The values in the table below are the Drude plasma energy, density and c-axis phonon-limited resistivity at 300 K of 11 crystals that contain nickel, calculated with r2SCAN using the unnamed code.

```
crystal,structure,Drude plasma energy (eV),density (g/cm³),c-axis phonon-limited resistivity at 300 K (μΩ cm)
InNiAu2,P4/mmm,5.96,14.3,24.25
In2Ni3Au,P6/mmm,5.12,10.0,9.92
Ni3Sn,I4/mmm,5.16,9.7,4.79
InNi3,I4/mmm,4.30,9.6,7.24
InNi3Sn2,P6/mmm,4.48,8.6,3.92
In2Ni3Sn,P6/mmm,5.08,8.6,4.60
In4NiPd,P4/mmm,7.36,8.4,7.15
Ni3CuSn2,P6/mmm,4.63,8.3,3.72
AlNi2Cu,P4/mmm,4.06,7.7,6.32
Ti2NiMo,P4/mmm,4.61,7.1,38.02
NiS,NiAs type,4.47,5.7,28.93
```

Between the c-axis phonon-limited resistivity at 300 K and the density I can see no clear relation in this table. Of all the crystals in the table, Ti2NiMo has the highest c-axis phonon-limited resistivity at 300 K, at 38.02 μΩ cm, while Ni3CuSn2 has the lowest, at 3.72 μΩ cm.